What this table holds is the work function, surface energy and mean nearest-neighbour distance of 9 films with (111) faces. None of it is measured: every value comes from PBE calculations run in GPAW.

| crystal | crystal structure | film | work function (eV) | surface energy (J/m²) | mean nearest-neighbour distance (Å) |
|---|---|---|---|---|---|
| Pd(111) | fcc | 13.4 Å | 5.249 | 1.403 | 2.78 |
| Co(111) | fcc | 12.2 Å | 5.036 | 2.065 | 2.45 |
| Zr(111) | fcc | 10.3 Å | 4.226 | 1.524 | 3.08 |
| TaCo3(111) | Cu3Au type | 8.4 Å | 4.879 | 2.756 | 2.51 |
| ZnPt3(111) | Cu3Au type | 6.8 Å | 5.173 | 1.402 | 2.75 |
| Fe3Pd(111) | Cu3Au type | 4.3 Å | 4.625 | 1.833 | 2.48 |
| Au(111) | fcc | 14.5 Å | 5.186 | 0.720 | 2.95 |
| Rh(111) | fcc | 8.7 Å | 5.130 | 1.995 | 2.69 |
| Nb(111) | bcc | 8.6 Å | 3.748 | 2.386 | 2.70 |

If you run down the column, TaCo3(111) has the highest surface energy at 2.756 J/m², and Au(111) has the lowest at 0.720 J/m². If you sort by surface energy, the mean nearest-neighbour distances tend to drop as you go, so a higher surface energy mostly goes with a smaller mean nearest-neighbour distance. The tendency does not hold for every pair. Nb(111) has the higher surface energy (2.386 J/m² against 1.833 J/m² for Fe3Pd(111)), yet its mean nearest-neighbour distance of 2.70 Å is larger than that of Fe3Pd(111), at 2.48 Å. Comparing Zr(111) with ZnPt3(111) gives another case that breaks the pattern, since Zr(111) has the higher surface energy, 1.524 J/m² compared with 1.402 J/m², and yet its mean nearest-neighbour distance of 3.08 Å is larger than the 2.75 Å of ZnPt3(111).